Calculated formation energy and mean nearest-neighbour distance for crystals that contain platinum

12 crystals that contain platinum with their formation energy and mean nearest-neighbour distance, calculated with PBEsol in GPAW 26.7.0.

\begin{tabular}{lrrr}
\hline
crystal & structure & formation energy (eV/atom) & mean nearest-neighbour distance (Å) \\
\hline
TiPtSiGe & P2\_1 & -0.5960 & 2.53 \\
Al2Pt & antifluorite & -0.8504 & 2.56 \\
Cu2Pt3 & P-3m1 & 0.1767 & 2.49 \\
Al6Cu2Pt & P-3m1 & -0.4087 & 2.50 \\
Zn3Pt3Sn2 & Pm & -0.3819 & 2.62 \\
PtMoSi & half-Heusler & 0.0567 & 2.54 \\
SrPdPt4 & P-6m2 & -0.4890 & 2.75 \\
ZrPtSi & half-Heusler & -1.0572 & 2.63 \\
Ta3Pt3SiGe2 & P-6 & -0.5277 & 2.49 \\
NiPtSi & I-4m2 & -0.6036 & 2.38 \\
PtW2Si5 & P4/mmm & 0.1562 & 2.66 \\
MnNiPt & P3m1 & 0.0278 & 2.52 \\
\hline
\end{tabular}

Cu2Pt3 has the highest formation energy (0.1767 eV/atom), and ZrPtSi has the lowest formation energy (-1.0572 eV/atom). Here, knowing mean nearest-neighbour distance says little about formation energy. Mean nearest-neighbour distance hardly separates TiPtSiGe and MnNiPt (2.53 Å, 2.52 Å), but formation energy does (-0.5960 eV/atom, 0.0278 eV/atom).